For 7 crystals of space group Pm that contain nitrogen, band gap and formation energy were calculated with PBEsol using SIESTA 5.4.2. The results are tabulated below. The mean atomic mass is derived from the formula rather than computed.

\begin{tabular}{lrrr}
\hline
crystal & mean atomic mass (u) & band gap (eV) & formation energy (eV/atom) \\
\hline
GaIn3SbN3 & 72 & 0.00 & -0.020 \\
Ge5SnN8 & 42 & 1.30 & -0.118 \\
Ga2In6As7N & 85 & 0.00 & -0.135 \\
Si3Ge3N8 & 30 & 3.21 & -0.801 \\
Zr3Si3N8 & 34 & 1.86 & -1.411 \\
Ti3Si3N8 & 24 & 1.68 & -1.460 \\
Hf3Si3N8 & 52 & 2.16 & -1.477 \\
\hline
\end{tabular}

Of the crystals listed, GaIn3SbN3 has the highest formation energy (-0.020 eV/atom) and Hf3Si3N8 the lowest formation energy (-1.477 eV/atom). Where the formation energy is higher, the band gap is mostly smaller. An exception: the formation energy of Si3Ge3N8 is higher than that of Ti3Si3N8 (-0.801 eV/atom against -1.460 eV/atom), whereas its band gap is larger (3.21 eV against 1.68 eV).